A table of Debye temperature and Young's modulus for crystals that contain sulfur

This table summarizes Debye temperature and Young's modulus of 8 crystals that contain sulfur, as computed at the PET-OMat-S level with UPET.

| crystal | elastic Debye temperature (K) | Young's modulus (GPa) |
|---|---|---|
| FeNi4S8 (R-3m) | 328 | 70 |
| AgBiS (Pnma) | 111 | 19 |
| In4TeSeS4 (P1) | 196 | 42 |
| MgCo2Sn2S2 (C2/m) | 302 | 85 |
| Pb7Se3S4 (R3m) | 196 | 63 |
| Sc3MnS4 (Pm-3m) | 427 | 109 |
| Sn4Se3S5 (Cm) | 254 | 59 |
| Li8Te3S (Pm-3m) | 295 | 47 |

Across the set, Debye temperature spans 111 K (AgBiS) to 427 K (Sc3MnS4). Where the Debye temperature is higher, the Young's modulus is usually higher too. For Li8Te3S and Pb7Se3S4, the trend is reversed: 295 K against 196 K in Debye temperature, but 47 GPa against 63 GPa in Young's modulus, so the Young's modulus of Li8Te3S is lower.